Values of mean nearest-neighbour distance and density of states near the Fermi level are given for 13 films with (110) faces. All were obtained from PBE calculations performed with GPAW.

```
crystal       crystal structure                    film  mean nearest-neighbour distance (Å)  DOS within 0.2 eV of the Fermi level (states/eV per atom)
CrAu4(110)                 I4/m                  13.9 Å                                2.837                                                       0.47
Ta(110)                     bcc                  11.7 Å                                2.808                                                       1.36
Li9Al4(110)                 P-1                   4.3 Å                                2.733                                                       0.44
Pd(110)                     fcc                   4.2 Å                                2.681                                                       2.72
ScTiRu2(110)                  –  9 Å, Ti at the surface                                2.611                                                       0.86
TaWMo2(110)             Heusler                   4.5 Å                                2.603                                                       0.98
WMoSi4(110)              P4/mmm                   4.6 Å                                2.538                                                       0.71
TiSi(110)             rock salt                   9.0 Å                                2.514                                                       0.69
ZrTiSi4(110)               F222                   6.4 Å                                2.507                                                       0.53
CoNiW2(110)                Pmmm                   4.3 Å                                2.497                                                       1.22
Co2RhRu(110)             P4/mmm                   3.7 Å                                2.457                                                       1.68
NiSiGe(110)        half-Heusler                   7.9 Å                                2.381                                                       0.30
LaB5P(110)                 P4mm                   8.9 Å                                1.867                                                       0.30
```

Among the crystals listed, the mean nearest-neighbour distance gives no clear indication of the density of states near the Fermi level.